Below are 6 point defects in crystals that contain titanium. For each, the density of states near the Fermi level and maximum atomic spin moment were calculated. The calculations used WC in SIESTA. The structures used here come from an earlier relaxation with PBEsol.

```json
[
  {"crystal": "HfTi2WO8", "crystal structure": "Pmm2", "defect": "V-doped, cell of 24 atoms", "DOS within 0.4 eV of the Fermi level (states/eV per atom)": 0.413, "max. spin moment of an atom (μB)": 1.478},
  {"crystal": "TiVO4", "crystal structure": "Cmmm", "defect": "O vacancy (next to 2 Ti and 1 V), cell of 23 atoms", "DOS within 0.4 eV of the Fermi level (states/eV per atom)": 0.461, "max. spin moment of an atom (μB)": 1.353},
  {"crystal": "TiFe2Sn", "crystal structure": "Heusler", "defect": "12.5% Co", "DOS within 0.4 eV of the Fermi level (states/eV per atom)": 0.519, "max. spin moment of an atom (μB)": 0.008},
  {"crystal": "HfTiN", "crystal structure": "Cmmm", "defect": "Fe-doped, cell of 24 atoms", "DOS within 0.4 eV of the Fermi level (states/eV per atom)": 0.537, "max. spin moment of an atom (μB)": 1.578},
  {"crystal": "TiAu4", "crystal structure": "I4/m", "defect": "16.7% V", "DOS within 0.4 eV of the Fermi level (states/eV per atom)": 0.543, "max. spin moment of an atom (μB)": 2.228},
  {"crystal": "Ti5In2CoN2", "crystal structure": "I4/mmm", "defect": "20% Zr", "DOS within 0.4 eV of the Fermi level (states/eV per atom)": 0.915, "max. spin moment of an atom (μB)": 0.790}
]
```

No clear trend links the density of states near the Fermi level to the maximum atomic spin moment in these crystals. TiAu4 with 16.7% V has the largest maximum atomic spin moment in the table, at 2.228 μB. TiFe2Sn with 12.5% Co has the smallest, at 0.008 μB.